Below are 8 crystals that contain magnesium. Their band gaps come from calculations with LDA in GPAW. The crystal structures were relaxed with r2SCAN+D3(BJ) before these calculations. The mean atomic mass is fixed by the formula. The calculations do not change it.

| crystal | structure | band gap (eV) | mean atomic mass (u) |
|---|---|---|---|
| MgCu2F12 | P-4m2 | 0.000 | 25 |
| MgSn5O6 | P4mm | 0.512 | 59 |
| Mg2In2Te2S3 | P-3m1 | 1.043 | 70 |
| MgSn3O4 | I4mm | 1.364 | 56 |
| MgGeO3 | P4mm | 1.438 | 29 |
| MgTe | R-3m | 1.880 | 76 |
| Mg4I5Br3 | Cm | 3.448 | 81 |
| MgI2 | CdI2 type | 3.448 | 93 |

Crystals with a larger band gap mostly have a higher mean atomic mass as well. This is a trend, not a strict rule. MgGeO3 does not fit the trend when compared with MgSn5O6. It has the larger band gap of the two (1.438 eV and 0.512 eV). However, its mean atomic mass is lower (29 u and 59 u).